# Computed ionisation energy, electron affinity and band gap across single layers

We ran revPBE calculations in GPAW for 9 single layers. The table gives the resulting ionisation energy, electron affinity and band gap for each of them. The geometries used here come from an earlier relaxation with PBE.

| crystal | ionisation energy (eV) | electron affinity (eV) | band gap (eV) |
|---|---|---|---|
| GeTe | 4.155 | 3.3 | 0.9 |
| GeSe | 4.447 | 3.3 | 1.2 |
| GeS | 5.041 | 3.2 | 1.8 |
| GeO | 5.508 | 2.7 | 2.8 |
| GeSnSe2S2 | 5.799 | 5.5 | 0.3 |
| ZrPtS4 | 5.952 | 5.2 | 0.8 |
| SnSe2 | 5.974 | 5.1 | 0.8 |
| CrCl3 | 6.631 | 4.8 | 1.8 |
| FeCl3 | 7.155 | 6.6 | 0.6 |

The band gap spans from 0.3 eV for GeSnSe2S2 up to 2.8 eV for GeO. Crystals with a larger electron affinity mostly have a smaller band gap, though the trend is not strict. Compare CrCl3 with GeTe: the electron affinity is larger for CrCl3 (4.8 eV against 3.3 eV), while the band gap is larger (1.8 eV against 0.9 eV). The mean band gap is 0.8 eV among the 3 crystals that contain selenium and 1.4 eV among the rest.